## Lattice parameter a, density and maximum atomic spin moment across a set of crystals of space group P-3m1 that contain sulfur

For 8 crystals of space group P-3m1 that contain sulfur, the lattice parameter a, density and maximum atomic spin moment were calculated with rVV10 using the unnamed code, and the results are collected in the following table.

| crystal | a (Å) | density (g/cm³) | max. spin moment of an atom (μB) |
|---|---|---|---|
| ZrMo2Sn2S10 | 3.5696 | 4.35 | 0.097 |
| V3Se2S4 | 3.3053 | 4.31 | 0.736 |
| ReSnSe2S2 | 3.6686 | 6.49 | 0.753 |
| Ga2CoS4 | 3.6412 | 3.94 | 0.924 |
| Hf3VS8 | 3.5982 | 5.40 | 1.103 |
| CrS2 | 3.3723 | 3.63 | 2.199 |
| CrGa2S4 | 3.7211 | 3.64 | 3.128 |
| MnGa2S4 | 3.7403 | 3.60 | 4.270 |

Sorting the crystals by maximum atomic spin moment reveals a general tendency for the density to be lower where the maximum atomic spin moment is larger. A counterexample is provided by ReSnSe2S2, whose maximum atomic spin moment of 0.753 μB is larger than the 0.097 μB of ZrMo2Sn2S10, while its density of 6.49 g/cm³ is higher than that of ZrMo2Sn2S10, which is 4.35 g/cm³.

Taking the 3 crystals that contain gallium as one group, their mean maximum atomic spin moment comes to 2.774 μB, against 0.978 μB for all other crystals in the table. At 4.270 μB, the maximum atomic spin moment of MnGa2S4 is largest among these crystals, and at 0.097 μB, that of ZrMo2Sn2S10 is smallest.